Calculated band gap and Poisson's ratio of crystals of three elements

Calculations with HSE06+D3 in VASP were performed for 13 crystals of three elements, and the resulting band gap and Poisson's ratio are collected in the table below.

```
crystal  structure  band gap (eV)  Poisson's ratio
AsNF2       Cmc2_1           4.98             0.31
PNF2        Cmc2_1           7.49             0.27
ZrMo2O8      P-3m1           4.74             0.26
ScSiS3       P-31m           1.99             0.26
SeCO           R3m           5.30             0.25
ScSiSe3      P-31m           2.01             0.24
Al2SeS          Cm           2.29             0.24
Al2TeSe       P3m1           1.83             0.24
TeCO           R3m           3.98             0.23
ScSiTe3      P-31m           1.24             0.22
ZrSeS         P2/m           1.15             0.22
Zr2SeS3      P-3m1           1.45             0.22
Zr2Se3S      P-3m1           1.11             0.21
```

In this set, the Poisson's ratio is highest for AsNF2 and lowest for Zr2Se3S, with values of 0.31 and 0.21. For most entries, a larger band gap is accompanied by a higher Poisson's ratio.

This does not hold for TeCO and ScSiS3. The band gap of TeCO is larger (3.98 eV against 1.99 eV), but its Poisson's ratio is lower (0.23 against 0.26). For the 7 crystals that contain selenium, the mean Poisson's ratio is 0.23. For the remaining crystals it is 0.26. Along ScSiS3 0.26, ScSiSe3 0.24, ScSiTe3 0.22, where only one element moves down its group, each step is accompanied by a fall in the Poisson's ratio.